Distance to the site's neighbours and maximum gap near the Fermi level for a set of point defects in crystals that contain strontium

Listed below are 11 point defects in crystals that contain strontium, each with its distance to the site's neighbours and maximum gap near the Fermi level, all calculated with PBEsol as implemented in Quantum ESPRESSO 7.5.

```
crystal	crystal structure	defect	mean distance to neighbours (Å)	max. gap near the Fermi level (eV)
SrHfO3	Imma	8.33% F	2.2081	4.11
SrTiO3	Amm2	25% Nb	1.9710	2.09
Sr2TaAlO6	Fm-3m	8.33% S	2.3674	2.67
SrCdF4	R-3m	S-doped, cell of 24 atoms	2.7028	2.01
SrCl2	fluorite	25% Se	3.1099	3.26
SrHF	I-4m2	O-doped, +0.75% biaxial strain in the (001) plane, cell of 24 atoms	2.4398	4.09
BaNaSrClO6	F-43m	Li-doped, cell of 40 atoms	2.2075	1.53
BaSrTi2O6	R3m	F-doped, cell of 30 atoms	2.1750	1.96
BaSrCl4	P4/mmm	25% Cs	3.3220	5.00
SrTi2PbO6	Pmm2	16.7% N	2.0578	0.84
SrSi6N8	Imm2	C-doped, cell of 30 atoms	1.7834	1.83
```

Crystals with a larger distance to the site's neighbours tend, on the whole, to have a larger maximum gap near the Fermi level as well. S-doped SrCdF4 departs from this trend. Its distance to the site's neighbours is larger than that of SrHfO3 with 8.33% F (2.7028 Å against 2.2081 Å), yet its maximum gap near the Fermi level is smaller (2.01 eV against 4.11 eV).